**Calculated electron affinity and ionisation energy for sheets that contain selenium**

For 11 sheets that contain selenium we calculated the electron affinity and ionisation energy with r2SCAN+D3(BJ), using VASP, and the results are collected in the following table. All structures used here had first been relaxed with PBE+D3(BJ).

| crystal | form | electron affinity (eV) | ionisation energy (eV) |
|---|---|---|---|
| SnSe2 | 5 layers | 5.35 | 6.137 |
| SnSeS | 3 layers | 5.27 | 6.461 |
| InBiSe3 | 2 layers | 5.17 | 5.913 |
| Bi2TeSe2 | 3 layers | 4.73 | 5.648 |
| InSe | 3 layers | 4.58 | 5.751 |
| In2TeSe | 2 layers | 4.53 | 5.710 |
| GaInSe2 | 2 layers | 4.52 | 5.965 |
| As2Se3 | 2 layers | 4.39 | 5.306 |
| Sb2Te2Se | 2 layers | 4.25 | 4.797 |
| BiSb3Te4Se2 | single layer | 4.23 | 5.165 |
| GaSe | parallel, Se over a hollow | 3.78 | 5.719 |

Crystals with a larger electron affinity mostly have a higher ionisation energy as well. Bi2TeSe2 and GaInSe2 go against this. Although Bi2TeSe2 has the larger electron affinity of the two, 4.73 eV against 4.52 eV, its ionisation energy is lower, 5.648 eV against 5.965 eV.

As2Se3 and GaSe are another exception: As2Se3 has the larger electron affinity (4.39 eV against 3.78 eV), yet its ionisation energy is lower, at 5.306 eV compared with 5.719 eV. The 4 crystals that contain tellurium have a mean ionisation energy of 5.330 eV, the others one of 5.893 eV.